## Calculated density of states near the Fermi level and work function of films that contain silicon

Below are 8 films that contain silicon with their density of states near the Fermi level and work function, all calculated with WC using SIESTA. The geometries come from an earlier relaxation with another method, PBE.

| crystal | crystal structure | film | DOS within 0.2 eV of the Fermi level (states/eV per atom) | work function (eV) |
|---|---|---|---|---|
| TiSi(010) | Cmmm | 6.3 Å | 0.76 | 3.402 |
| VW2Si6(001) | Fmmm | 13.6 Å | 0.55 | 4.284 |
| TiTaSi4(110) | C2/m | 10.3 Å | 0.46 | 3.449 |
| Ni2SiGe(010) | P2_1/m | 6.8 Å | 0.44 | 4.516 |
| NiSi(001) | Pnma | 14.0 Å | 0.40 | 4.347 |
| MoSi3C4(11-20) | P3m1 | 4.7 Å | 0.31 | 4.753 |
| CoNi2Si6(11-20) | P-3m1 | 7.6 Å | 0.29 | 4.804 |
| Si5C3(11-20) | R3m | 4.8 Å | 0.25 | 4.616 |

The highest density of states near the Fermi level belongs to TiSi(010), at 0.76 states/eV per atom, and the lowest density of states near the Fermi level to Si5C3(11-20), at 0.25 states/eV per atom. Crystals with a higher density of states near the Fermi level mostly have a smaller work function. An exception: VW2Si6(001) has a higher density of states near the Fermi level than TiTaSi4(110) (0.55 states/eV per atom against 0.46 states/eV per atom), and still its work function of 4.284 eV is larger than that of TiTaSi4(110), 3.449 eV.